### Calculated minimum optical phonon frequencies of crystals of two elements

This table holds calculated minimum optical phonon frequencies for 9 crystals of two elements. The method was HSE06, and the program was VASP 6.6.1. The mean atomic mass was not computed in these runs. It is set by the composition.

```
crystal	mean atomic mass (u)	min. optical phonon at Γ (cm⁻¹)
Cu2S (Pn-3m)	53.05	35.1
MgTe (wurtzite)	75.95	41.3
ZnTe (P6_422)	96.49	54.9
SiGe (P3m1)	50.36	61.4
SiGe (P-3m1)	50.36	67.1
SiGe (P-6m2)	50.36	68.6
Cu2O (Pn-3m)	47.70	90.0
SiC (P-3m1)	20.05	166.7
CaF2 (fluorite)	26.02	250.1
```

Top of the range in minimum optical phonon frequency: CaF2, 250.1 cm⁻¹. Bottom: Cu2S, 35.1 cm⁻¹. A higher mean atomic mass usually goes with a lower minimum optical phonon frequency in this table. Not all pairs follow the trend. ZnTe has a higher mean atomic mass than Cu2S (96.49 u vs. 53.05 u). Its minimum optical phonon frequency is higher, though: 54.9 cm⁻¹ vs. 35.1 cm⁻¹.